Band gap, maximum atomic spin moment and formation energy for a set of crystals that contain oxygen

Calculations with PBEsol in GPAW give the band gap, maximum atomic spin moment and formation energy for each of the 10 crystals that contain oxygen in the table.

| crystal | structure | band gap (eV) | max. spin moment of an atom (μB) | formation energy (eV/atom) |
|---|---|---|---|---|
| InFe3O6 | R3 | 0.5 | 3.749 | -1.312 |
| VMnO4 | Cmmm | 0.0 | 2.597 | -2.038 |
| Ni3WO6 | R3 | 0.5 | 1.450 | -1.241 |
| TiVO4 | Pmc2_1 | 0.0 | 0.946 | -2.676 |
| ZrHfV2O8 | P422 | 0.0 | 0.936 | -2.893 |
| VRuO3 | R32 | 0.0 | 0.867 | -1.628 |
| CeYO3 | P3m1 | 0.0 | 0.799 | -3.428 |
| CuSiH2O4 | Pm | 0.5 | 0.605 | -1.523 |
| TiTaO4 | Pmn2_1 | 0.0 | 0.251 | -2.899 |
| HfIn2Cu2SnO8 | Imm2 | 0.0 | 0.147 | -1.551 |

The highest formation energy belongs to Ni3WO6, at -1.241 eV/atom. The lowest formation energy belongs to CeYO3, at -3.428 eV/atom. On the whole, the band gap and the formation energy rise together: where the band gap is larger, the formation energy is mostly higher too.